The table lists the density and volume per atom of 10 crystals of two elements, calculated with PBE+D3(BJ) in VASP 6.6.1. The mean atomic mass is determined by the formula and requires no calculation.

| crystal | mean atomic mass (u) | density (g/cm³) | volume per atom (Å³) |
|---|---|---|---|
| HgTe (P3_221) | 164 | 8.98 | 30.33 |
| Ta2C (CdI2 type) | 125 | 15.20 | 13.62 |
| HfC (rock salt) | 95 | 12.87 | 12.29 |
| Ti3Pt (Pm-3n) | 85 | 9.17 | 15.33 |
| CsCl (CsCl type) | 84 | 3.99 | 35.04 |
| CdS (rock salt) | 72 | 5.99 | 20.02 |
| RhSi (Pnma) | 65 | 8.08 | 13.46 |
| Ni2Si (P6_3/mmc) | 48 | 7.58 | 10.62 |
| Ga2O3 (C2/m) | 37 | 5.77 | 10.79 |
| CrO2 (CdI2 type) | 28 | 4.38 | 10.61 |

Ta2C has the highest density in the table, 15.20 g/cm³. The lowest value, 3.99 g/cm³, belongs to CsCl. Crystals with a higher density generally have a higher mean atomic mass as well. Although Ni2Si has a higher density than CsCl (7.58 g/cm³ and 3.99 g/cm³), its mean atomic mass of 48 u is lower than the 84 u of CsCl. Density is the ratio of mean atomic mass to volume per atom, so the larger volume per atom of CsCl (35.04 Å³, against 10.62 Å³ for Ni2Si) makes it the less dense crystal in spite of its heavier atoms.